Below are the volume per atom and formation energy for 8 crystals that contain lithium, calculated with PBEsol as implemented in VASP 6.6.1.

```
crystal     structure  volume per atom (Å³)  formation energy (eV/atom)
Li3IrN          Pm-3m                10.899                       0.482
Li2CdSi       Heusler                15.310                      -0.162
LiCdPtSn        F-43m                17.225                      -0.497
Li5MoP2N       P4/mmm                12.303                      -0.504
LiPS2           P-3m1                16.010                      -0.510
LiBiSe2           R3m                29.513                      -0.538
LiFeSe2        P6_3mc                16.241                      -0.583
Li2Sb2Se3S         P1                21.923                      -0.672
```

LiBiSe2 has the largest volume per atom in the table at 29.513 Å³, while Li3IrN has the smallest at 10.899 Å³. The formation energy and the volume per atom broadly run against each other here: where the first is higher, the second is usually smaller. This does not hold for LiCdPtSn and LiPS2: the formation energy of LiCdPtSn is higher (-0.497 eV/atom compared with -0.510 eV/atom), but its volume per atom is larger, 17.225 Å³ against 16.010 Å³.

Keep in mind that this kind of calculation says nothing about whether every one of these crystals can be made. Some are known only on paper.